Below are 8 crystals of two elements with their c-axis product of resistivity and mean free path, Drude plasma energy and volume per atom, as calculated using GPAW with PBEsol.

| crystal | structure | c-axis product of resistivity and mean free path (×10⁻¹⁶ Ω m²) | Drude plasma energy (eV) | volume per atom (Å³) |
|---|---|---|---|---|
| PdPt | R-3m | 4.44 | 7.726 | 14.768 |
| Al4Cu | I4/m | 5.94 | 9.806 | 15.126 |
| ScB2 | P6/mmm | 10.85 | 5.684 | 9.811 |
| V2Sn | I4/mmm | 11.95 | 3.874 | 15.428 |
| HfTi | WC type | 12.41 | 3.844 | 19.343 |
| Zr2C | R-3m | 21.97 | 3.860 | 16.707 |
| CaSi2 | I4_1/amd | 30.81 | 4.058 | 20.125 |
| TaAl3 | I4/mmm | 40.67 | 1.964 | 15.645 |

C-axis product of resistivity and mean free path and Drude plasma energy tend to move in opposite directions here, with some exceptions. One exception: CaSi2 has the larger c-axis product of resistivity and mean free path (30.81 ×10⁻¹⁶ Ω m² against 12.41 ×10⁻¹⁶ Ω m² for HfTi), yet its Drude plasma energy (4.058 eV) is higher than that of HfTi (3.844 eV). The highest Drude plasma energy in the table belongs to Al4Cu (9.806 eV), the lowest to TaAl3 (1.964 eV).